My calculations with PBE in SIESTA gave the densities of states near the Fermi level of the 18 crystals of space group R-3m shown in the table. The mean atomic mass in the table is not a result of my calculations. It follows directly from the formula of each crystal.

```
crystal	DOS within 0.2 eV of the Fermi level (states/eV per atom)	mean atomic mass (u)
Ta2NbW2C5	0.333	88
Sc4Al2CuIr	0.597	61
AgAu	0.270	152
ZrZn2AuPd4	0.546	106
In2CN	0.428	64
TiGe	0.940	60
ZrNb3C4	0.331	52
Al2Co3Cu3	0.883	53
ZrTiC2	0.154	41
Al4CoRu	0.517	45
In2CO	0.205	64
Ni3Cu3Sn2	0.440	76
MnNi	1.703	57
Mg2ZnAu3	0.344	117
Na6ZnGa2	0.419	38
Cu5Ru2	0.875	74
BaAu4As2	0.188	154
CoAgAs4	0.448	78
```

At the top of the range for density of states near the Fermi level is MnNi with 1.703 states/eV per atom, and at the bottom is ZrTiC2 with 0.154 states/eV per atom. I also checked whether the mean atomic mass depends on the density of states near the Fermi level, but the values in the table show no clear link. For the 5 crystals that contain carbon, I got a mean density of states near the Fermi level of 0.290 states/eV per atom, compared with 0.628 states/eV per atom for all other crystals in the table.